Listed here are 11 crystals of four elements with their volume per atom, Young's modulus, bulk modulus and density, calculated with PET-OMat-S in UPET.

```
crystal      structure  volume per atom (Å³)  Young's modulus (GPa)  bulk modulus (GPa)  density (g/cm³)
MgCd3Hg3Te7        R3m                  36.4                     35                  33            6.057
RbTi2PC           P4mm                  23.7                     44                  48            3.142
Sr4Ca4Ge3Sn         Pm                  32.1                     48                  30            3.653
AlGaAuP3          P3m1                  21.1                     76                  79            5.067
AlGa3Sb2P2        Fmm2                  25.2                     88                  57            4.457
Co4NiCu5Pt2       Pmm2                  12.2                    164                 173           11.367
AlGa2In3N6        C2/m                  11.2                    221                 179            7.363
ZrHf2MoO8         Pmm2                  11.0                    228                 175            8.422
TiTaNb2O8         Pmmm                  11.9                    266                 210            6.290
ZrNb2CN2          P3m1                  11.6                    343                 261            7.571
Zr2Nb2CrC5        R-3m                  11.5                    402                 245            6.942
```

Co4NiCu5Pt2 has the highest density, at 11.367 g/cm³, and RbTi2PC the lowest, at 3.142 g/cm³. Where the density is higher, the volume per atom is usually smaller. An exception is MgCd3Hg3Te7. Its density is higher than that of RbTi2PC (6.057 g/cm³ against 3.142 g/cm³), but its volume per atom is larger: 36.4 Å³ against 23.7 Å³. Density is the mean atomic mass divided by the volume per atom. For MgCd3Hg3Te7, the mean atomic mass of 132.61 u is above the 44.84 u of RbTi2PC. This more than offsets its larger volume per atom, so MgCd3Hg3Te7 is the denser crystal. Co4NiCu5Pt2 and AlGa2In3N6 are also an exception. Co4NiCu5Pt2 has the higher density (11.367 g/cm³ against 7.363 g/cm³), yet its volume per atom is larger (12.2 Å³ against 11.2 Å³). Although the volume per atom of Co4NiCu5Pt2 is larger, its density exceeds that of AlGa2In3N6. This follows from the heavier atoms of Co4NiCu5Pt2, with a mean atomic mass of 83.53 u against 49.58 u.